The minimum direct gaps given here for 12 crystals of space group Pa-3 were obtained by calculation, using HSE06@PBE as implemented in GPAW. The crystal structures had been relaxed with PBEsol before these calculations were made. Unlike the other columns, the mean atomic mass was not calculated but taken from the formula of each crystal.

| crystal | minimum direct gap (eV) | mean atomic mass (u) |
|---|---|---|
| AlHO2 | 7.3 | 15.0 |
| HfO2 | 6.4 | 70.2 |
| ZnN2O6 | 5.6 | 21.0 |
| MgS2 | 3.7 | 29.5 |
| CdO2 | 3.1 | 48.1 |
| MgSe2 | 2.7 | 60.7 |
| PtP2 | 2.1 | 85.7 |
| RuS2 | 1.9 | 55.1 |
| ZnSe2 | 1.8 | 74.4 |
| MgTe2 | 1.7 | 93.2 |
| PtAs2 | 1.4 | 115.0 |
| CdTe2 | 1.1 | 122.5 |

There is a tendency, with some exceptions, for the mean atomic mass to be lower in crystals where the minimum direct gap is larger. HfO2 and CdO2 go against this tendency. The minimum direct gap of HfO2 (6.4 eV) is larger than that of CdO2 (3.1 eV), yet its mean atomic mass (70.2 u) is higher than the mean atomic mass of CdO2 (48.1 u).